### Calculated bulk moduli for crystals of space group P3m1

Here we look at 11 crystals of space group P3m1. Their bulk moduli were calculated with PBE, using SIESTA 5.4.2, and are given in the table. Unlike the other columns, the mean atomic mass is taken from the formula and not from the calculations.

| crystal | bulk modulus (GPa) | mean atomic mass (u) |
|---|---|---|
| Si3Sn | 67 | 51 |
| GaAlSb2 | 46 | 85 |
| Zn3BeS4 | 81 | 42 |
| MgCdNF | 68 | 42 |
| MgHgNF | 67 | 64 |
| Hg4SeS3 | 66 | 122 |
| ZnHgTeSe | 46 | 118 |
| AlIn2AsP2 | 61 | 66 |
| MgSnN2 | 109 | 43 |
| Al3AsP2 | 77 | 36 |
| MgZnNF | 81 | 31 |

We can follow a single element down its group in MgZnNF 81 GPa, MgCdNF 68 GPa, MgHgNF 67 GPa. The bulk modulus decreases at each step. In general, the bulk modulus goes down as the mean atomic mass goes up, although not in every case. MgSnN2 and Al3AsP2 depart from this pattern. The mean atomic mass is higher for MgSnN2 (43 u) than for Al3AsP2 (36 u), yet the bulk modulus of MgSnN2, at 109 GPa, is higher than the 77 GPa found for Al3AsP2. Hg4SeS3 and GaAlSb2 also break the pattern: Hg4SeS3 has the higher mean atomic mass (122 u against 85 u), yet its bulk modulus of 66 GPa is higher than the 46 GPa of GaAlSb2. On average, the bulk modulus is 81 GPa for the 4 crystals that contain magnesium and 63 GPa for the rest.